The distance to the site's neighbours and maximum gap near the Fermi level of point defects in crystals that contain gallium, calculated

Calculated values of distance to the site's neighbours and maximum gap near the Fermi level follow for 10 point defects in crystals that contain gallium. Method: LDA. Program: CP2K 2026.2.

| crystal | crystal structure | defect | mean distance to neighbours (Å) | max. gap near the Fermi level (eV) |
|---|---|---|---|---|
| Al2GaAs2P | I-4m2 | 10% Se | 2.518 | 1.38 |
| AlGa4As5 | I-4 | Pb-doped, cell of 40 atoms | 2.660 | 0.41 |
| Ga3AlAs4 | Pmm2 | In-doped, cell of 32 atoms | 2.578 | 0.69 |
| AlGa2N3 | Immm | 6.67% C | 2.074 | 0.72 |
| ScGaN2 | R-3m | 25% Ca | 2.276 | 1.56 |
| Al2GaIn2Sb5 | Cm | 16.7% Hg | 2.745 | 0.35 |
| Ga7As2P5 | R3m | Si-doped, cell of 42 atoms | 2.355 | 0.86 |
| GaIn3P4 | P-43m | Pb-doped, cell of 32 atoms | 2.642 | 0.35 |
| AlGaIn2O6 | P-6m2 | 16.7% F | 1.961 | 0.96 |
| AlGaInAs3 | P3m1 | Si-doped, cell of 24 atoms | 2.381 | 0.40 |

Mean maximum gap near the Fermi level: 0.52 eV for the 4 crystals that contain indium, 0.94 eV for the rest. Broadly, as the maximum gap near the Fermi level rises here, the distance to the site's neighbours falls. One exception: Al2GaAs2P with 10% Se has a larger maximum gap near the Fermi level than AlGa2N3 with 6.67% C, 1.38 eV against 0.72 eV, but a larger distance to the site's neighbours, 2.518 Å against 2.074 Å.